These are my PBEsol results from VASP for 10 films that contain oxygen, listing the electron affinity, ionisation energy, mean nearest-neighbour distance and net spin moment per atom of each.

\begin{tabular}{lrrrrrr}
\hline
crystal & crystal structure & film & electron affinity (eV) & ionisation energy (eV) & mean nearest-neighbour distance (Å) & net moment per atom (μB) \\
\hline
Gd2O3(0001) & R-3c & 10.1 Å & 1.2 & 2.85 & 2.195 & 2.80 \\
Gd2SeO2(101) & I4/mmm & 10.9 Å & 1.7 & 3.22 & 2.346 & 2.80 \\
TaFeO4(001) & P2\_1/c & 5.1 Å & 5.8 & 6.01 & 1.875 & 0.83 \\
La2FeS2O2(010) & C2/m & 3.9 Å & 2.8 & 3.10 & 2.121 & 0.57 \\
TaCrO4(010) & Cmmm & 6.6 Å & 4.5 & 5.03 & 1.917 & 0.50 \\
ErTaO4(100) & I-4m2 & 8.0 Å & 5.3 & 6.02 & 1.965 & 0.50 \\
LiCoPO4(100) & I-4 & 7.1 Å & 5.4 & 5.66 & 1.641 & 0.43 \\
Cs2NiO2(110) & I4/mmm & 6.2 Å & 2.4 & 3.54 & 2.185 & 0.40 \\
Ta2CoO6(001) & P4\_2/mnm & 4.5 Å & 7.6 & 8.09 & 1.848 & 0.33 \\
NiWO4(001) & P2/c & 9.8 Å & 6.0 & 6.34 & 1.855 & 0.33 \\
\hline
\end{tabular}

As a rough trend, the entries with a higher ionisation energy have a smaller net spin moment per atom. It doesn't hold for every pair. For TaFeO4(001) I get an ionisation energy of 6.01 eV and a net spin moment per atom of 0.83 μB, for Cs2NiO2(110) an ionisation energy of 3.54 eV and a net spin moment per atom of 0.40 μB, so TaFeO4(001) has the higher ionisation energy but its net spin moment per atom is larger.